Maximum atomic spin moment and gap between filled and empty levels for a set of nitrogen-doped crystals that contain oxygen

The table lists the maximum atomic spin moment and gap between filled and empty levels of 10 nitrogen-doped crystals that contain oxygen, calculated with PBEsol in Quantum ESPRESSO.

```
crystal	crystal structure	defect	max. spin moment of an atom (μB)	gap between filled and empty levels (eV)
MgZnO2	Pm	N-doped, cell of 24 atoms	0.39	0.000
SrTiO3	P4/mmm	N-doped, +1% biaxial strain in the (001) plane, cell of 30 atoms	0.47	0.217
ScZnInO4	R3m	N-doped, cell of 28 atoms	0.52	0.000
SiO2	C2	N-doped, cell of 36 atoms	0.50	0.645
ZnCr2O4	spinel	N-doped, cell of 28 atoms	2.35	0.000
Mg3GaInO6	R3m	N-doped, cell of 33 atoms	0.53	0.297
HfTiO4	Pmn2_1	N-doped, cell of 24 atoms	0.52	0.478
LaB2ClO4	P-1	N-doped, cell of 32 atoms	0.39	0.493
AlGaO3	R32	N-doped, cell of 40 atoms	0.54	0.740
Mg5ZnO6	C2/m	N-doped, cell of 24 atoms	0.44	0.000
```

Averaged over the 4 crystals that contain zinc, the gap between filled and empty levels is 0.000 eV. The other crystals average 0.478 eV. Gap between filled and empty levels and maximum atomic spin moment show no systematic correlation here.